## Calculated values of volume per atom and density for crystals of space group Imm2

The table below lists the volume per atom and density of 10 crystals of space group Imm2, as they were calculated with rVV10 in VASP 6.6.1.

\begin{tabular}{lrr}
\hline
crystal & volume per atom (Å³) & density (g/cm³) \\
\hline
TaNbBi2 & 23.97 & 11.982 \\
TaNbN2 & 11.24 & 11.152 \\
TaNbP2 & 16.32 & 8.543 \\
TaVP2 & 15.01 & 8.126 \\
GaB2Sb3 & 22.16 & 5.704 \\
NbVP2 & 15.12 & 5.649 \\
AlGa2B2N5 & 9.13 & 4.694 \\
NbMo3S8 & 18.81 & 4.689 \\
Nb3MoS8 & 19.70 & 4.432 \\
GaB2P3 & 14.50 & 3.516 \\
\hline
\end{tabular}

Across these crystals, the volume per atom did not follow the density in any recognisable way. Density was obtained as the mean atomic mass in u divided by the volume per atom in Å³, multiplied by 1.6605 to give g/cm³. Among the crystals of the table, TaNbBi2 had the largest volume per atom, at 23.97 Å³, and AlGa2B2N5 the smallest, at 9.13 Å³. The density of AlGa2B2N5, 4.694 g/cm³, lay close to that of NbMo3S8, 4.689 g/cm³. Their volume per atom, on the other hand, was clearly different: 9.13 Å³ against 18.81 Å³.